Mean nearest-neighbour distance, formation energy and density, calculated with PBEsol in VASP, for 17 crystals of space group Pm that contain carbon. Values are below.

| crystal | mean nearest-neighbour distance (Å) | formation energy (eV/atom) | density (g/cm³) |
|---|---|---|---|
| Si5Ge4Pb3C4 | 2.135 | 0.451 | 6.6 |
| Si3GeSnC3 | 1.957 | 0.435 | 4.3 |
| ZnHgSi2B4C2 | 1.866 | 0.426 | 5.0 |
| Si5C7 | 1.729 | 0.418 | 3.3 |
| Ti3GeSnC3 | 2.046 | 0.227 | 5.1 |
| Ta4Ge3C | 2.346 | 0.142 | 12.4 |
| ZrSi3Ge2C2 | 2.033 | 0.101 | 4.5 |
| Ta2Nb2V2C5N | 2.078 | -0.241 | 9.2 |
| ZrSiC2 | 1.995 | -0.263 | 5.0 |
| Ti4Ru2C3N3 | 2.055 | -0.713 | 6.7 |
| TaNb2VC2N2 | 2.176 | -0.778 | 9.4 |
| Zr2HfMoC2N2 | 2.239 | -0.783 | 8.8 |
| Ba2C2S2IN2Cl | 2.023 | -1.017 | 3.7 |
| Zr2Hf2Nb2C3N3 | 2.234 | -1.375 | 9.6 |
| ZrHf3Nb2C3N3 | 2.224 | -1.388 | 10.7 |
| ZrHf3C2N2 | 2.271 | -1.547 | 11.8 |
| K2La2Si3CO12 | 1.711 | -2.512 | 3.5 |

For mean nearest-neighbour distance, Ta4Ge3C is at the top with 2.346 Å and K2La2Si3CO12 at the bottom with 1.711 Å. Trend: larger mean nearest-neighbour distance, higher density. It holds for most rows, not all. Ba2C2S2IN2Cl and ZnHgSi2B4C2 go against this. Mean nearest-neighbour distance: 2.023 Å for Ba2C2S2IN2Cl, 1.866 Å for ZnHgSi2B4C2. Density: 3.7 g/cm³ for Ba2C2S2IN2Cl, 5.0 g/cm³ for ZnHgSi2B4C2. So Ba2C2S2IN2Cl has the larger mean nearest-neighbour distance but the lower density.